VASP calculations at the PBEsol level were carried out for 7 rhenium-doped crystals, and the resulting distance to the site's neighbours, substitution energy and change in volume per atom are tabulated below.

```
crystal	crystal structure	defect	mean distance to neighbours (Å)	substitution energy (eV)	change in volume (%)
IrO2	P4_2/mnm	Re-doped, cell of 24 atoms	1.956	-1.66	0.50
CoWP	Pnma	Re-doped, cell of 24 atoms	2.733	0.33	-0.26
WMoSi4	P2	Re-doped, cell of 36 atoms	2.613	0.64	-0.11
CrSi2	P6_222	Re-doped, cell of 27 atoms	2.552	0.79	1.56
AlRu2Mo	Heusler	Re-doped, cell of 32 atoms	2.619	0.85	-0.10
Ir3W	P6_3/mmc	Re-doped, cell of 24 atoms	2.719	0.95	-0.22
NbSbTe4	P2/m	Re-doped, cell of 24 atoms	2.706	1.66	-1.49
```

Crystals with a larger change in volume per atom tend to have a smaller distance to the site's neighbours. Against this trend, the distance to the site's neighbours of Re-doped CoWP (2.733 Å) is larger than that of Re-doped NbSbTe4 (2.706 Å), even though the change in volume per atom of Re-doped CoWP (-0.26 %) is larger than that of Re-doped NbSbTe4 (-1.49 %).

Defect energies are given for neutral defects, with atoms exchanged with the pure elements.